### Poisson's ratio, minimum optical phonon frequency, transverse speed of sound and Young's modulus of crystals that contain lead, calculated values

The following table holds 17 crystals that contain lead together with their Poisson's ratio, minimum optical phonon frequency, transverse speed of sound and Young's modulus, all calculated by me with MACE-MPA-0+D3(BJ) in MACE.

| crystal | structure | Poisson's ratio | min. optical phonon at Γ (cm⁻¹) | transverse speed of sound (km/s) | Young's modulus (GPa) |
|---|---|---|---|---|---|
| RbPbI3 | cubic perovskite | 0.339 | -36.7 | 1.2 | 17.16 |
| Si2GePbO8 | C2 | 0.148 | 69.8 | 2.0 | 38.42 |
| ZrPbBi2O6 | R3 | 0.390 | 70.7 | 1.5 | 49.93 |
| Si3Pb3N8 | P-6 | 0.320 | -127.4 | 2.1 | 84.35 |
| ZrTiPb2O6 | Cm | 0.363 | 26.4 | 2.1 | 91.00 |
| TiSnPb2O6 | Fm-3m | 0.406 | -147.3 | 2.0 | 95.42 |
| ZnCdPbO4 | Pmma | 0.360 | 46.9 | 2.2 | 102.23 |
| Ba3Pb2O7 | I4/mmm | 0.284 | 49.8 | 2.4 | 115.51 |
| CaPbO3 | R-3 | 0.322 | 93.9 | 2.6 | 121.47 |
| SrZr2PbO6 | Pmm2 | 0.320 | 51.4 | 3.0 | 148.48 |
| ScTaPb2O6 | P2_1/c | 0.322 | -27.5 | 2.7 | 172.58 |
| Ba2SnPbO6 | Fm-3m | 0.268 | -108.7 | 3.1 | 179.87 |
| Ba2ZrPbO6 | P4/mmm | 0.272 | -64.6 | 3.2 | 179.94 |
| BaZr2PbO6 | Pmm2 | 0.294 | 40.7 | 3.2 | 180.75 |
| SiPbO3 | Cmcm | 0.253 | 46.7 | 3.0 | 181.66 |
| BaSn2PbO6 | Pmm2 | 0.246 | 42.6 | 3.1 | 195.50 |
| Ba2TiPbO6 | P4/mmm | 0.264 | -311.1 | 3.3 | 197.38 |

Crystals with a higher transverse speed of sound mostly have a higher Young's modulus as well. I note an exception in Si3Pb3N8 and TiSnPb2O6: Si3Pb3N8 has the higher transverse speed of sound (2.1 km/s, against 2.0 km/s for TiSnPb2O6), while its Young's modulus of 84.35 GPa is lower than the 95.42 GPa of TiSnPb2O6. The transverse speed of sound is highest for Ba2TiPbO6, with 3.3 km/s, and lowest for RbPbI3, with 1.2 km/s.

I read the negative value among the phonon frequencies as an imaginary frequency. Its presence means the structure is unstable in this form.